**Calculated Poisson's ratio, elastic constant C44 and Debye temperature of crystals that contain zinc**

Below are 10 crystals that contain zinc with their Poisson's ratio, elastic constant C44 and Debye temperature. Every value comes from a SevenNet-0 calculation in SevenNet 0.13.0.

| crystal | structure | Poisson's ratio | C44 (GPa) | elastic Debye temperature (K) |
|---|---|---|---|---|
| Zn5Co3Ru2 | P-6m2 | 0.4187 | 10 | 208.08 |
| TiZn3 | Cu3Au type | 0.3957 | 22 | 255.20 |
| MnZn3 | Cu3Au type | 0.3803 | 24 | 221.20 |
| ZnHg2S3 | P3m1 | 0.3658 | 13 | 178.64 |
| Zn2PBr | P-6m2 | 0.3596 | 25 | 230.48 |
| Zn2TeSe | P3m1 | 0.3589 | 12 | 185.09 |
| ZnIn4CdO8 | F-43m | 0.3534 | 53 | 355.10 |
| ZnIn2O4 | spinel | 0.3416 | 57 | 385.74 |
| HfZn2SnO6 | R3 | 0.3245 | 67 | 447.12 |
| Mg4Zn3O7 | R-3m | 0.3019 | 58 | 585.96 |

The Debye temperature and the elastic constant C44 tend to rise together: a higher Debye temperature usually comes with a higher elastic constant C44. Zn5Co3Ru2 and ZnHg2S3 go against the tendency. With 208.08 K against 178.64 K, the Debye temperature of Zn5Co3Ru2 is higher, while its elastic constant C44, 10 GPa, is lower than that of ZnHg2S3, 13 GPa. The highest elastic constant C44 belongs to HfZn2SnO6 (67 GPa), the lowest elastic constant C44 to Zn5Co3Ru2 (10 GPa).